### Mean nearest-neighbour distance and Debye temperature for crystals that contain hafnium

The table lists mean nearest-neighbour distance and Debye temperature for 13 crystals that contain hafnium. I calculated all values with MACE-MPA-0 in MACE.

```
crystal        structure  mean nearest-neighbour distance (Å)  elastic Debye temperature (K)
HfTiV2O8              Pm                               1.8429                         324.52
HfTi3C2N2           Pmmm                               2.1574                         781.29
Hf2TiCN2            I4mm                               2.1673                         591.21
Zr2HfTaN4          P-6m2                               2.2501                         547.39
ZrHf3N4             C2/m                               2.2551                         479.19
Hf3NbC4            Pm-3m                               2.3066                         602.93
HfIn3N4            Pm-3m                               2.3457                         388.74
Hf3TiNi4Si4        P-43m                               2.4539                         404.19
Hf2TaNiSi4            Pm                               2.4671                         337.00
HfTi2IrSi4            Pm                               2.4860                         354.63
Hf3Sb2S3           P-62m                               2.6259                         246.77
HfCdFe2Re2            Pm                               2.6531                         289.11
Sc3ZrHf2FeTe2       Amm2                               2.8188                         264.05
```

The mean nearest-neighbour distance is largest for Sc3ZrHf2FeTe2, with 2.8188 Å, and smallest for HfTiV2O8, with 1.8429 Å. Crystals with a higher Debye temperature mostly have a smaller mean nearest-neighbour distance. Compare Hf3NbC4 and HfTiV2O8. The Debye temperature of Hf3NbC4 is higher (602.93 K against 324.52 K), but its mean nearest-neighbour distance, 2.3066 Å, is larger than that of HfTiV2O8, 1.8429 Å.